For 15 crystals that contain chlorine, we calculated the net spin moments per atom with LDA, using GPAW 26.7.0. The results are given below. The geometries entering these calculations had been relaxed with PBE+D3(BJ). The mean atomic mass follows from the formula alone and does not depend on the calculations.

```
crystal	structure	net moment per atom (μB)	mean atomic mass (u)
VAsCl	Amm2	0.000	53.77
NiIrCl6	C2	0.133	57.95
VInP2Cl2	Pm	0.333	49.77
NiRuCl6	C2	0.004	46.56
NiCl2	R-3m	0.667	43.20
VAsCl	P3m1	0.294	53.77
VCl3	R-3	0.500	39.32
CuCl2	C2/m	0.027	44.82
ScVCl6	P-31m	0.250	38.57
TiCl3	R-3	0.244	38.55
VBrCl	Cm	0.000	55.43
Fe2AsCl	P4mm	1.153	55.52
VSbP2Cl2	P-6m2	0.000	50.93
TiNiCl6	R3	0.250	39.91
Fe4AsPCl2	P4mm	1.092	50.02
```

VInP2Cl2 and Fe4AsPCl2 are close in mean atomic mass (49.77 u versus 50.02 u) but differ clearly in net spin moment per atom (0.333 μB versus 1.092 μB). In this table, the mean atomic mass and the net spin moment per atom vary largely independently of each other.